The following table gives calculated values for the bulk modulus, volume per atom and shear modulus of 8 crystals of space group Ima2. All values come from PET-MAD-S 1.6 calculations performed in UPET.

```
crystal      bulk modulus (GPa)  volume per atom (Å³)  shear modulus (GPa)
GaInSb2                      44                31.969                 23.7
AlGa2InSb4                   47                30.556                 24.7
CdCuGe                       89                16.799                 20.8
W5Si2Ge                     250                14.476                126.8
AlIn3SbAsP2                  59                27.177                 27.5
GaBP2                       114                15.708                 81.1
B2PN                        225                 8.851                154.6
Al2AsP                       73                21.701                 43.4
```

The volume per atom ranges from 8.851 Å³ for B2PN to 31.969 Å³ for GaInSb2. A larger volume per atom is usually accompanied by a lower bulk modulus in this table. Not every crystal fits. W5Si2Ge has a larger volume per atom than B2PN (14.476 Å³ against 8.851 Å³), but a higher bulk modulus (250 GPa against 225 GPa).